Crystals that contain gallium, with calculated minimum direct gaps

The table below lists minimum direct gaps for 11 crystals that contain gallium, calculated with r2SCAN in VASP 6.6.1. Structural relaxation had been carried out earlier with PBE, not with the method of these calculations. Unlike the other columns, the mean atomic mass was not calculated but derived from the formula.

\begin{tabular}{lrrr}
\hline
crystal & structure & mean atomic mass (u) & minimum direct gap (eV) \\
\hline
AlGaAu2O4 & P-3m1 & 69 & 2.248 \\
Ba4TaGaO8 & C2/m & 66 & 3.669 \\
GaBiO3 & C2/m & 65 & 2.120 \\
AlGa2InP4 & Cm & 51 & 1.588 \\
La2ScGaO6 & P-6m2 & 49 & 3.619 \\
Ga3InO6 & R3 & 42 & 2.615 \\
AlGa2N3 & P6\_3mc & 35 & 2.773 \\
ScGaO3 & Pnma & 33 & 4.770 \\
GaB2P3 & P3m1 & 31 & 1.421 \\
Mg2Ga2O5 & P2\_1/m & 30 & 3.110 \\
Li3Al2GaO6 & P31m & 20 & 1.911 \\
\hline
\end{tabular}

The minimum direct gap ranges from 1.421 eV for GaB2P3 to 4.770 eV for ScGaO3. A plot of the mean atomic mass against the minimum direct gap for these crystals would show no clear trend. For the 8 entries that contain oxygen, the mean minimum direct gap comes to 3.008 eV. The rest of the table averages 1.927 eV.